Bulk modulus, transverse speed of sound and shear modulus across crystals of space group P6_3/mmc

For 11 crystals of space group P6_3/mmc, we calculated the bulk modulus, transverse speed of sound and shear modulus with PET-OMat-S, using UPET, and collect the results here. No calculation is needed for the mean atomic mass, which the formula fixes.

\begin{tabular}{lrrrr}
\hline
crystal & mean atomic mass (u) & bulk modulus (GPa) & transverse speed of sound (km/s) & shear modulus (GPa) \\
\hline
Mg & 24.30 & 29 & 3.06 & 16.64 \\
LaZn3SiPb & 95.06 & 58 & 1.23 & 10.98 \\
GdAlCu & 82.59 & 68 & 2.17 & 31.73 \\
CrNiGe & 61.11 & 114 & 2.95 & 69.12 \\
Au & 196.97 & 132 & 0.74 & 9.88 \\
Co3Ag & 71.17 & 146 & 1.97 & 35.95 \\
CoCu3 & 62.39 & 153 & 2.46 & 53.90 \\
Cr4AlN3 & 34.62 & 199 & 3.78 & 81.96 \\
AlN & 20.49 & 200 & 5.90 & 119.25 \\
Nb2CrCo3 & 69.10 & 201 & 3.30 & 96.77 \\
AlMo3C2 & 56.48 & 210 & 3.71 & 103.99 \\
\hline
\end{tabular}

As the shear modulus rises, the transverse speed of sound mostly rises too, though not in every case. Compare Co3Ag and Mg: Co3Ag has the higher shear modulus, 35.95 GPa against 16.64 GPa, yet its transverse speed of sound of 1.97 km/s is lower than the 3.06 km/s found for Mg. Mean shear modulus: 84.23 GPa for the 4 crystals that contain aluminium, 41.89 GPa for the others. Of all entries, AlN has the highest shear modulus, at 119.25 GPa, and Au the lowest, at 9.88 GPa.